### Crystals of four elements: band gaps

Calculation setup: r2SCAN0, code unnamed. The table gives band gaps for 12 crystals of four elements. The structures had been relaxed with r2SCAN beforehand. The mean atomic mass is not a calculated result. It follows directly from the formula.

\begin{tabular}{lrrr}
\hline
crystal & structure & band gap (eV) & mean atomic mass (u) \\
\hline
CdAg2SiTe4 & I-42m & 1.92 & 108.33 \\
RbZn2AsSe & I-4m2 & 1.33 & 74.02 \\
Al5SbAsP3 & R3m & 1.52 & 42.45 \\
Sr2SiGeO6 & Fm-3m & 4.40 & 37.19 \\
Sc4AlGaN6 & C2/m & 2.79 & 30.05 \\
CdAg2SnTe4 & I-42m & 1.37 & 119.66 \\
Pb4Te2SeS & P4/mmm & 0.98 & 149.38 \\
Ba2HfTiO6 & P4/mmm & 4.93 & 59.70 \\
HfTiSi2S8 & I-4m2 & 2.70 & 44.92 \\
CdAg2GeTe4 & I-42m & 1.32 & 113.90 \\
Y2HfTiO7 & Cm & 5.46 & 46.92 \\
RbMg2AsSe & I-4m2 & 2.16 & 57.59 \\
\hline
\end{tabular}

The largest band gap in the table belongs to Y2HfTiO7 (5.46 eV), the smallest to Pb4Te2SeS (0.98 eV). As band gap goes up, mean atomic mass mostly goes down: entries with a larger band gap usually show a lower mean atomic mass. Ba2HfTiO6 and Al5SbAsP3 do not fit the tendency. The band gap of Ba2HfTiO6 is larger (4.93 eV against 1.52 eV), while its mean atomic mass is higher (59.70 u against 42.45 u). The substitution series CdAg2SiTe4 1.92 eV, CdAg2GeTe4 1.32 eV, CdAg2SnTe4 1.37 eV shows no steady direction in band gap. 3 of the crystals contain oxygen. Their mean band gap is 4.93 eV, compared with 1.79 eV for the rest.